Comparing mean nearest-neighbour distance and surface energy across films that contain cadmium

All values in the table are calculated results: the mean nearest-neighbour distance and surface energy of 7 films that contain cadmium, obtained with SevenNet-l3i5 in SevenNet 0.13.0.

```
crystal               crystal structure    film  mean nearest-neighbour distance (Å)  surface energy (J/m²)
CdTe(10-10)                      P3_221  13.3 Å                               2.7813                   0.28
CdSe(11-20)                    wurtzite   8.6 Å                               2.6261                   0.24
MgCdS2(110)                      P4/mmm   8.0 Å                               2.6261                   0.28
Cd5Se4S(11-20)                      R3m   8.7 Å                               2.5967                   0.27
Mg3Cd3Te2SeS3(10-10)               P31m  19.5 Å                               2.5431                   0.26
CdS(10-10)                     wurtzite   3.6 Å                               2.4720                   0.24
CaCdF4(100)                        C2/m  18.7 Å                               2.3658                   0.37
```

The mean nearest-neighbour distance and the surface energy do not seem to be connected in any clear way here.